**Table of c-axis Drude plasma energy and elastic constant C11 for crystals of space group I4mm**

The table below lists the c-axis Drude plasma energy and elastic constant C11 of 11 crystals of space group I4mm, all of which I calculated with r2SCAN in the unnamed plane-wave code.

```
crystal   c-axis Drude plasma energy (eV)  C11 (GPa)
HfTi2C2N                             5.31        516
Ti2VC2N                              3.92        582
Ti2NbC2N                             5.21        566
ScIrSi3                              3.90        188
SrPdGe3                              4.14        117
TiAlCu                               4.54        184
LaGa3Rh                              4.05        133
TiAlIr                               3.91        327
TiAlAg                               3.46        197
TiAlRu                               2.21        303
WSiGe                                2.80        395
```

Comparing the c-axis Drude plasma energy with the elastic constant C11, I did not see a consistent pattern in these crystals. The c-axis Drude plasma energy ranges from 2.21 eV for TiAlRu to 5.31 eV for HfTi2C2N.